### Summary of maximum atomic spin moment, volume per atom and formation energy across crystals that contain germanium

Entries: 10 crystals that contain germanium. Columns: maximum atomic spin moment, volume per atom and formation energy, as calculated with PBE+U in VASP 6.6.1. The mean atomic mass is not a calculated result. It follows from the formula.

| crystal | structure | max. spin moment of an atom (μB) | mean atomic mass (u) | volume per atom (Å³) | formation energy (eV/atom) |
|---|---|---|---|---|---|
| GdAu4Ge2 | P4_2/mmc | 6.91 | 156 | 19.93 | −0.347 |
| Cs2FeGe2O6 | C222_1 | 3.71 | 51 | 18.79 | −2.053 |
| Gd3CuGeS7 | P6_3 | 6.86 | 69 | 21.13 | −1.721 |
| Rb4CoGe2O7 | P-1 | 2.67 | 47 | 20.91 | −1.941 |
| Cs6MnGe2O8 | P-1 | 4.56 | 66 | 24.43 | −1.964 |
| Sr3MnGe2O9 | C2/c | 2.98 | 40 | 16.56 | −2.607 |
| MnTl6Ge2F18 | P-3m1 | 2.97 | 65 | 19.94 | −2.470 |
| Na2MnGe2O6 | Fdd2 | 4.58 | 31 | 15.14 | −2.134 |
| GdFe5Ge7 | Imm2 | 6.94 | 73 | 14.75 | −0.144 |
| MnAg2GeO4 | Pc | 4.58 | 51 | 14.91 | −1.412 |

The formation energy and the maximum atomic spin moment tend to rise together, with some exceptions. The comparison between Rb4CoGe2O7 and Na2MnGe2O6 breaks the pattern. The formation energy is −1.941 eV/atom for Rb4CoGe2O7 and −2.134 eV/atom for Na2MnGe2O6, but the maximum atomic spin moment of Rb4CoGe2O7, 2.67 μB, is smaller than the 4.58 μB found for Na2MnGe2O6. The mean maximum atomic spin moment is 6.90 μB among the 3 crystals that contain gadolinium and 3.72 μB among the rest.